This entry holds the density and minimum direct gap of 9 crystals of space group Cm that contain tellurium, as calculated with PBE in the unnamed code.

| crystal | density (g/cm³) | minimum direct gap (eV) |
|---|---|---|
| Zn3HgTe2SeS | 5.8 | 0.337 |
| SnPb4Te2Se3 | 7.5 | 0.410 |
| Bi2Sb2Te5Se | 6.6 | 0.439 |
| Cd6TeSe2S3 | 5.1 | 0.444 |
| Zn4Cd4Te7S | 5.4 | 0.473 |
| Zn3CdTe2SeS | 5.2 | 0.662 |
| MgZnCd4Te6 | 5.2 | 0.842 |
| MgCdTe2 | 4.6 | 1.362 |
| ZnBe3TeSe2S | 4.4 | 1.755 |

The minimum direct gap is largest for ZnBe3TeSe2S, with 1.755 eV, and smallest for Zn3HgTe2SeS, with 0.337 eV. Broadly, a higher density comes with a smaller minimum direct gap in this table, although the pattern is not strict. Zn3CdTe2SeS and Cd6TeSe2S3 go against this tendency. Zn3CdTe2SeS has the higher density (5.2 g/cm³ against 5.1 g/cm³), yet its minimum direct gap is larger (0.662 eV against 0.444 eV).